Debye temperature and minimum direct gap of crystals that contain strontium

Listed here are 7 crystals that contain strontium together with their Debye temperature and minimum direct gap. The values were computed with PBE in Quantum ESPRESSO.

\begin{tabular}{lrrr}
\hline
crystal & structure & elastic Debye temperature (K) & minimum direct gap (eV) \\
\hline
SrTe2 & Pa-3 & 114.21 & 1.692 \\
Sr4Sb2O & I4/mmm & 256.39 & 1.126 \\
Sr6BiSbN2 & Fm-3m & 287.98 & 0.305 \\
Sr2NF & R-3m & 331.43 & 1.597 \\
SrTi2PbO6 & Pmm2 & 356.88 & 2.905 \\
SrO & rock salt & 426.55 & 3.437 \\
SrHfO3 & cubic perovskite & 497.74 & 4.172 \\
\hline
\end{tabular}

Of all entries, SrHfO3 has the highest Debye temperature (497.74 K) and SrTe2 the lowest (114.21 K). The data show that a higher Debye temperature is usually found alongside a larger minimum direct gap. An exception is found in SrTe2 and Sr6BiSbN2: the minimum direct gap of SrTe2 is larger (1.692 eV against 0.305 eV), but its Debye temperature of 114.21 K is lower than the 287.98 K of Sr6BiSbN2. The mean Debye temperature is 384.39 K among the 4 crystals that contain oxygen and 244.54 K among the remainder.